The table below lists the electron affinity and band gap of 9 films with (110) faces, all calculated with PBE in Quantum ESPRESSO. Before these calculations, the structures had been relaxed with a different method, PBEsol.

```
crystal            crystal structure                     film  electron affinity (eV)  band gap (eV)
PbS(110)                   rock salt                    8.3 Å                     3.2          1.296
Pb5TeSe4(110)                   C2/m                    8.2 Å                     3.6          0.985
GaInP2(110)                    I-42d                    8.0 Å                     4.0          1.316
GaP(110)                 zinc blende                   11.6 Å                     4.2          1.123
CdS(110)                           –   10 Å, S at the surface                     4.3          1.597
InN(110)                           –  11 Å, In at the surface                     4.8          0.430
CdO(110)                 zinc blende                    7.2 Å                     5.1          0.621
Zr3Sn3Te2S10(110)                  –   8 Å, Te at the surface                     5.3          0.312
BP(110)                  zinc blende                   11.2 Å                     5.3          0.228
```

On the whole, crystals with a larger electron affinity have a smaller band gap, though there are exceptions. CdS(110) does not fit this tendency: its electron affinity is larger than that of Pb5TeSe4(110) (4.3 eV against 3.6 eV), yet its band gap is larger (1.597 eV against 0.985 eV).